For 12 crystals of space group Cmmm, the density and volume per atom were calculated with PBE. The calculations were performed with VASP, and the results are collected in the table. The mean atomic mass is given for reference and is derived from the chemical formula alone.

```
crystal   density (g/cm³)  mean atomic mass (u)  volume per atom (Å³)
Mo                    9.3                  96.0                 17.19
BeAl6                 2.4                  24.4                 16.94
Si3Ge                 4.0                  39.2                 16.08
Mg4Au                 4.3                  58.8                 22.58
BaHf2O4               8.3                  79.8                 16.02
Al4GaRu2              3.9                  54.3                 23.34
Be3Al2                1.7                  16.2                 15.71
AlIn3N4               7.4                  53.4                 11.94
Sr2B3                 2.6                  41.5                 27.01
Ge5F                  4.3                  63.7                 24.43
GaIr3                18.4                 161.6                 14.57
RuB5                  5.6                  25.9                  7.71
```

In general, a higher density is accompanied by a higher mean atomic mass. One deviation from the trend is found when RuB5 is compared with Al4GaRu2: with a higher density (5.6 g/cm³ against 3.9 g/cm³), RuB5 nevertheless has a mean atomic mass that is lower (25.9 u against 54.3 u). The lower density of Al4GaRu2 compared with RuB5, despite its heavier atoms, is explained by its larger volume per atom, 23.34 Å³ against 7.71 Å³. Of the crystals listed, GaIr3 has the highest density (18.4 g/cm³) and Be3Al2 the lowest density (1.7 g/cm³).